# Band gap and effective electron mass for a set of crystals of three elements

This table collects calculated band gap and effective electron mass for 8 crystals of three elements. The calculations were carried out in Elk 10.4.9 with PBEsol. Before these calculations, the structures were relaxed using a different method, r2SCAN. The mean atomic mass was not calculated but simply worked out from each formula. It is worth bearing in mind that PBEsol usually gives band gaps smaller than those measured.

```
crystal                    band gap (eV)  electron mass (mₑ)  mean atomic mass (u)
TaRuBi (half-Heusler)               0.44                 0.2                 163.7
NbRuAs (half-Heusler)               0.30                 0.3                  89.6
SrSnO3 (cubic perovskite)           1.27                 0.2                  50.9
TiCoSb (half-Heusler)               1.09                 2.1                  76.2
KAgCl2 (P-3m1)                      2.48                 0.4                  54.5
GaAlN2 (P-4m2)                      2.80                 0.3                  31.2
NaAgCl2 (P3m1)                      1.86                 0.4                  50.4
TiIrAs (half-Heusler)               0.74                 0.2                 105.0
```

Looking at the band gap, the two ends of the range are GaAlN2 at 2.80 eV and NbRuAs at 0.30 eV. Broadly speaking, the band gap falls as the mean atomic mass rises, though there are some exceptions. One exception concerns TaRuBi and NbRuAs. The mean atomic mass is higher for TaRuBi (163.7 u) than for NbRuAs (89.6 u), while the band gap of TaRuBi, at 0.44 eV, is larger than that of NbRuAs, at 0.30 eV.